Computed outward shift of the neighbours and maximum shift of a host atom for selected point defects in crystals that contain niobium

In the table, 13 point defects in crystals that contain niobium appear with their outward shift of the neighbours and maximum shift of a host atom. Each value was calculated with PET-MAD-S 1.6 in UPET.

```
crystal,crystal structure,defect,mean outward shift of neighbours (Å),max. shift of a host atom (Å)
Hf3NbC4,R-3m,"Hf vacancy (site 2 of 2), cell of 31 atoms",0.058,0.08
Nb3MoCN2,I4mm,"N-on-C antisite, cell of 35 atoms",0.072,0.27
Zr2HfNbO8,I-42m,"Nb-on-Zr antisite, cell of 24 atoms",-0.042,0.06
Ta5NbN6,P-6,"Ta vacancy (site 2 of 4), cell of 35 atoms",0.088,0.11
ZrNbN2,P-6m2,"Nb vacancy, cell of 35 atoms",0.125,0.14
Nb2W2Mo,I4/mmm,"Mo-on-Nb antisite, cell of 25 atoms",-0.024,0.03
HfNbW2O8,P2/m,"W vacancy, cell of 23 atoms",0.143,0.40
Nb2PC,P6_3/mmc,"Nb vacancy, cell of 31 atoms",-0.018,0.08
TaNbAl6,C2/m,"Al vacancy (next to 8 Al, 2 Nb and 2 Ta), cell of 23 atoms",-0.025,0.08
Hf3Nb2C5,R-3m,"Hf-on-Nb antisite, cell of 30 atoms",0.028,0.03
NbSF2,P4/mmm,"S vacancy, cell of 31 atoms",0.149,0.15
Ta3NbC4,I4/mmm,"Ta vacancy (site 2 of 2), cell of 31 atoms",0.002,0.10
HfNb2CN2,P-3m1,"Nb-on-Hf antisite, cell of 24 atoms",0.029,0.08
```

The outward shift of the neighbours was largest for the S vacancy in NbSF2 and smallest for the Nb-on-Zr antisite in Zr2HfNbO8, with values of 0.149 Å and -0.042 Å. On the whole, the outward shift of the neighbours was larger where the maximum shift of a host atom was larger. For the Al vacancy in TaNbAl6 compared with the Hf-on-Nb antisite in Hf3Nb2C5, the tendency was reversed. The maximum shift of a host atom was 0.08 Å against 0.03 Å, while the outward shift of the neighbours was -0.025 Å against 0.028 Å, so the Al vacancy in TaNbAl6 had the larger maximum shift of a host atom and still the smaller outward shift of the neighbours.